**Density of states near the Fermi level and work function: films with (010) faces**

This table holds calculated density of states near the Fermi level and work function for 13 films with (010) faces. The method is PBE, and the program is CP2K.

| crystal | crystal structure | film | DOS within 0.2 eV of the Fermi level (states/eV per atom) | work function (eV) |
|---|---|---|---|---|
| PtSi(010) | Pnma | 7.3 Å | 0.40 | 4.903 |
| TiWO4(010) | Cmmm | 13.7 Å | 0.71 | 4.778 |
| WMoSi2Ge2(010) | Cm | 9.8 Å | 0.58 | 4.748 |
| TiMo2(010) | Fmmm | 6.9 Å | 1.40 | 4.725 |
| Nb3W3Si8As4(010) | – | 12 Å, As at the surface | 0.39 | 4.724 |
| RhSi(010) | – | 9 Å, Rh at the surface | 0.31 | 4.623 |
| WMo2(010) | Fmmm | 4.5 Å | 1.03 | 4.491 |
| NiPdGe(010) | Amm2 | 16.6 Å | 0.36 | 4.387 |
| VW2Si4Ge2(010) | Fmmm | 8.0 Å | 0.67 | 4.332 |
| TiAl2(010) | Cmmm | 18.1 Å | 0.47 | 4.215 |
| AuPtSn8(010) | – | 12 Å, Sn at the surface | 0.45 | 4.137 |
| ZrHfSi2(010) | P2_1/m | 3.8 Å | 0.62 | 4.007 |
| YNi(010) | Pnma | 10.3 Å | 0.72 | 3.266 |

The density of states near the Fermi level ranges from 0.31 states/eV per atom for RhSi(010) up to 1.40 states/eV per atom for TiMo2(010). Sorting by density of states near the Fermi level does not bring the work function into any clear order.